The table below lists the transverse speed of sound and electronic permittivity of 9 crystals of four elements, all calculated with PBEsol in VASP.

\begin{tabular}{lrr}
\hline
crystal & transverse speed of sound (km/s) & electronic relative permittivity \\
\hline
Li2GaInTe4 (I-4) & 1.5 & 7.460 \\
Zn2AlCuS4 (I-42m) & 3.0 & 6.465 \\
BaSrCu4O4 (I-4m2) & 2.0 & 6.171 \\
GaBiSeO6 (P312) & 3.1 & 5.664 \\
LuTa2AlO8 (Immm) & 3.3 & 4.891 \\
HfGe2SnO8 (Cmm2) & 3.9 & 4.617 \\
Mg2ZnCdO4 (Pm) & 2.7 & 4.057 \\
K2Y2SO3 (Pm) & 3.1 & 4.037 \\
Mg4ZrSnO8 (P2/m) & 4.2 & 3.704 \\
\hline
\end{tabular}

Of all the crystals here, Li2GaInTe4 has the highest electronic permittivity (7.460), while Mg4ZrSnO8 has the lowest (3.704). There is a general tendency in the table for the electronic permittivity to decrease as the transverse speed of sound increases. Contrary to this tendency, GaBiSeO6 has a higher transverse speed of sound than Mg2ZnCdO4 (3.1 km/s against 2.7 km/s), while its electronic permittivity is higher (5.664 against 4.057).